**Computed substitution energy and change in volume per atom for point defects in crystals that contain aluminium**

Calculated with MACE-MPA-0 in MACE, the substitution energy and change in volume per atom of 7 point defects in crystals that contain aluminium are collected in the table below.

| crystal | crystal structure | defect | substitution energy (eV) | change in volume (%) |
|---|---|---|---|---|
| GaAl3N4 | Pm | O-doped, cell of 32 atoms | -1.97 | 0.7 |
| Al2AsP | P3m1 | Ge-doped, cell of 36 atoms | 0.84 | -0.5 |
| MgAl2Cu | Cmcm | Au-doped, cell of 32 atoms | -0.64 | 1.4 |
| Al3Ga3As4P2 | P3m1 | Si-doped, cell of 36 atoms | 0.54 | -0.9 |
| Al2CoNi3 | P4mm | Zn-doped, cell of 24 atoms | 1.07 | 0.3 |
| Al6Co | I4/mmm | Mn-doped, cell of 35 atoms | 0.80 | 0.8 |
| Ti2Al2RhRu3 | P4/mmm | Au-doped, cell of 32 atoms | 1.31 | 0.9 |

At 1.31 eV, the substitution energy of Au-doped Ti2Al2RhRu3 is the highest in the set. That of O-doped GaAl3N4, -1.97 eV, is the lowest. For these crystals, knowing the substitution energy says little about the change in volume per atom. For the defects, which are neutral, the energies assume that atoms are exchanged with the pure elements.